### Computed lattice parameter a and density of crystals of space group P4/mmm that contain oxygen

For 7 crystals of space group P4/mmm that contain oxygen, the table gives lattice parameter a and density. The values come from PBE+D3(BJ)-ATM calculations run in the unnamed plane-wave code. The column of mean atomic mass is taken from the formulas alone.

| crystal | a (Å) | density (g/cm³) | mean atomic mass (u) |
|---|---|---|---|
| ZrTiO4 | 3.504 | 5.5 | 33.8 |
| BaSrHf2O6 | 4.159 | 7.8 | 67.8 |
| Ba2ZrSnO6 | 4.191 | 6.6 | 58.1 |
| ZrHfO4 | 3.595 | 8.4 | 55.6 |
| ZrSiO4 | 3.424 | 5.3 | 30.6 |
| ZrNbO4 | 3.571 | 6.5 | 41.4 |
| Ba2ZrHfO6 | 4.196 | 7.2 | 64.0 |

As a rule, the entries with a higher mean atomic mass are also those with a larger lattice parameter a. BaSrHf2O6 and Ba2ZrSnO6 go against this: BaSrHf2O6 has the higher mean atomic mass of the two (67.8 u against 58.1 u), yet its lattice parameter a is smaller, 4.159 Å against 4.191 Å. For the 3 entries that contain barium, the mean lattice parameter a comes to 4.182 Å, while the rest come to 3.524 Å.